The table lists 13 crystals of space group Pmm2 that contain sulfur with their lattice parameter a, density and band gap, all calculated with PBEsol in Quantum ESPRESSO 7.5.

```json
[
  {"crystal": "Zn4TeSeS2", "a (Å)": 3.9769, "density (g/cm³)": 5.03, "band gap (eV)": 1.102},
  {"crystal": "Cd6Te2SeS3", "a (Å)": 4.3295, "density (g/cm³)": 5.40, "band gap (eV)": 0.432},
  {"crystal": "BaTiSO2", "a (Å)": 3.7079, "density (g/cm³)": 4.79, "band gap (eV)": 1.441},
  {"crystal": "BeCdSeS", "a (Å)": 3.7479, "density (g/cm³)": 4.73, "band gap (eV)": 1.476},
  {"crystal": "Pb4TeSe2S", "a (Å)": 4.3449, "density (g/cm³)": 8.17, "band gap (eV)": 0.000},
  {"crystal": "Ti2AlTlS6", "a (Å)": 4.6883, "density (g/cm³)": 3.58, "band gap (eV)": 0.800},
  {"crystal": "MgCdSeS", "a (Å)": 4.1657, "density (g/cm³)": 4.06, "band gap (eV)": 1.560},
  {"crystal": "Pb4Te2SeS", "a (Å)": 4.3789, "density (g/cm³)": 8.23, "band gap (eV)": 0.195},
  {"crystal": "CdHgSeS", "a (Å)": 4.2335, "density (g/cm³)": 6.56, "band gap (eV)": 0.000},
  {"crystal": "Zr2HfTiS8", "a (Å)": 4.6053, "density (g/cm³)": 4.89, "band gap (eV)": 0.000},
  {"crystal": "CaZnSO", "a (Å)": 3.6175, "density (g/cm³)": 3.79, "band gap (eV)": 1.847},
  {"crystal": "Cd2Hg2Te2SeS", "a (Å)": 4.4293, "density (g/cm³)": 6.74, "band gap (eV)": 0.000},
  {"crystal": "Hg2Pb2Te2SeS", "a (Å)": 4.8711, "density (g/cm³)": 6.92, "band gap (eV)": 0.000}
]
```

Averaged over the 3 crystals that contain mercury, the band gap is 0.000 eV. Over the rest it is 0.885 eV. On the whole, the band gap falls as the density rises: where the density is higher, the band gap tends to be smaller.

Compare BeCdSeS and Ti2AlTlS6: the density is 4.73 g/cm³ for BeCdSeS and 3.58 g/cm³ for Ti2AlTlS6, while the band gap is 1.476 eV and 0.800 eV. So here the higher density goes with the larger band gap. A further case is Pb4Te2SeS compared with CdHgSeS. Although Pb4Te2SeS has the higher density of the two, at 8.23 g/cm³ against 6.56 g/cm³, it shows the larger band gap, 0.195 eV against 0.000 eV.